## Band gaps for crystals of two elements

The data set covers 10 crystals of two elements. Their band gaps are computed values, from SCAN calculations run in GPAW 26.7.0. Structures were taken as relaxed with rev-vdW-DF2 prior to the calculations reported here. The column giving mean atomic mass is obtained from each formula and is not an outcome of the calculations.

| crystal | mean atomic mass (u) | band gap (eV) |
|---|---|---|
| CrBr3 (R-3) | 72.9 | 2.42 |
| GeSe (NiAs type) | 75.8 | 0.00 |
| PbCl2 (P6_3mc) | 92.7 | 3.23 |
| BN (P-6m2) | 12.4 | 4.81 |
| PbI2 (P6_3mc) | 153.7 | 2.50 |
| SnSe (Pnma) | 98.8 | 0.77 |
| GeS (Pnma) | 52.3 | 1.28 |
| SiC (P3m1) | 20.0 | 0.00 |
| GeSe (Ibam) | 75.8 | 0.00 |
| PbSe (P6_3/mmc) | 143.1 | 1.32 |

The 4 crystals that contain selenium have a mean band gap of 0.52 eV. For the remaining entries the mean is 2.37 eV. No consistent link between mean atomic mass and band gap is apparent in these data.